I used Quantum ESPRESSO with PBEsol to calculate the lattice parameter b and shear modulus of 6 crystals of space group Imma. The table collects the results. The mean atomic mass is listed for reference and follows from the formula alone.

```json
[
  {"crystal": "MgAl2O4", "mean atomic mass (u)": 20, "b (Å)": 5.74, "shear modulus (GPa)": 118.32},
  {"crystal": "VRu", "mean atomic mass (u)": 76, "b (Å)": 4.19, "shear modulus (GPa)": 117.58},
  {"crystal": "MgAlGaO4", "mean atomic mass (u)": 26, "b (Å)": 5.86, "shear modulus (GPa)": 86.93},
  {"crystal": "K2Li2SeS", "mean atomic mass (u)": 34, "b (Å)": 6.17, "shear modulus (GPa)": 17.56},
  {"crystal": "K2Mg2SbP", "mean atomic mass (u)": 47, "b (Å)": 6.56, "shear modulus (GPa)": 16.68},
  {"crystal": "K2Li2TeS", "mean atomic mass (u)": 42, "b (Å)": 6.51, "shear modulus (GPa)": 13.85}
]
```

Crystals with a higher shear modulus mostly have a smaller lattice parameter b. I note MgAl2O4 and VRu as one departure from the rule. The shear modulus of MgAl2O4 (118.32 GPa) is higher than that of VRu (117.58 GPa), and still its lattice parameter b, 5.74 Å, is larger than 4.19 Å. A similar shear modulus does not mean a similar lattice parameter b here: MgAl2O4 (118.32 GPa) and VRu (117.58 GPa) have a lattice parameter b of 5.74 Å and 4.19 Å.